# Data set on crystals that contain aluminium, with minimum direct gaps

The values below were calculated, not measured. They cover minimum direct gaps for 20 crystals that contain aluminium and were obtained with G0W0@PBE in VASP. The structures used here came from an earlier relaxation with PBE. Mean atomic masses were taken from the formulas and were not a result of the calculations.

| crystal | structure | minimum direct gap (eV) | mean atomic mass (u) |
|---|---|---|---|
| AlBN2 | P-4m2 | 4.507 | 16.5 |
| Al2O3 | R-3c | 8.511 | 20.4 |
| Al2O3 | R3m | 6.316 | 20.4 |
| AlN | wurtzite | 5.640 | 20.5 |
| AlBPN | P3m1 | 2.331 | 20.7 |
| ScAl3O6 | P-3m1 | 6.255 | 22.2 |
| AlBP2 | P3m1 | 2.015 | 24.9 |
| YAlO3 | P6_3/mmc | 5.748 | 32.8 |
| YAlO3 | R-3c | 7.085 | 32.8 |
| YAlO3 | I4/mcm | 5.533 | 32.8 |
| AlCl3 | ReO3 type | 3.499 | 33.3 |
| Al2GaInO6 | R3 | 4.985 | 33.5 |
| Mg2TaAlO6 | P4/mmm | 3.922 | 35.3 |
| Al3As2P | I-4m2 | 2.503 | 43.6 |
| LaAl2BiO6 | P-3m1 | 3.702 | 49.8 |
| AlGaInP3 | P3m1 | 1.712 | 50.7 |
| AlGa2As2P | P3m1 | 1.504 | 57.9 |
| ScAlBi2O6 | P-6m2 | 2.380 | 58.6 |
| Al3SbAs2 | I-4m2 | 1.881 | 58.8 |
| AlGaSbP | P3m1 | 0.769 | 62.4 |

On the whole, a higher mean atomic mass went with a smaller minimum direct gap in this table. YAlO3 (R-3c) and AlBN2 did not fit the tendency. YAlO3 (R-3c) had the higher mean atomic mass, 32.8 u against 16.5 u, and still the larger minimum direct gap, 7.085 eV against 4.507 eV.